### Work function and net spin moment per atom results for films that contain vanadium

Calculations with LDA in SIESTA were carried out for 17 films that contain vanadium. The table lists the resulting work function and net spin moment per atom. All calculations used structures previously relaxed at the PBEsol level.

```
crystal          crystal structure                     film  work function (eV)  net moment per atom (μB)
V2Ga4Pb(100)                     –   9 Å, Pb at the surface                4.04                      0.00
Zr2VN3(010)                   Immm                    8.9 Å                2.80                      0.00
VAl3(100)                   I4/mmm                    5.6 Å                4.34                      0.10
SrVPbO4(001)                     –  13 Å, Pb at the surface                2.89                      0.11
V2AlGa4(100)                     –   9 Å, Al at the surface                4.11                      0.13
V2Ga4In(100)                     –   9 Å, In at the surface                4.07                      0.14
Li4VNiO4F2(100)                  –   9 Å, Ni at the surface                4.14                      0.16
HfVN2(11-20)                 P-6m2                    8.9 Å                2.76                      0.16
TiVO4(010)                    Cmmm                    9.8 Å                5.43                      0.17
HfVO4(100)                    Cmmm                    9.8 Å                6.42                      0.17
VGe2(0001)                  P6_222                   10.9 Å                4.37                      0.20
Li4VFeO4F2(100)                  –   9 Å, Fe at the surface                4.50                      0.31
NbVO4(100)                 P-42_1m                    9.4 Å                5.48                      0.33
VO2(100)                  P4_2/mnm                    4.5 Å                5.55                      0.33
Li4VMnO4F2(100)                  –   9 Å, Mn at the surface                4.36                      0.33
VPtSi(110)            half-Heusler                    4.1 Å                4.55                      0.34
VMnO4(100)                    Cmmm                    9.4 Å                6.56                      0.55
```

In most cases, the crystals with the larger work function also showed the larger net spin moment per atom. Against the tendency, VAl3(100) shows a larger work function than HfVN2(11-20) (4.34 eV vs. 2.76 eV), while its net spin moment per atom is smaller (0.10 μB vs. 0.16 μB). Of the entries, 3 contain gallium. Their mean net spin moment per atom was 0.09 μB, against 0.23 μB for the others.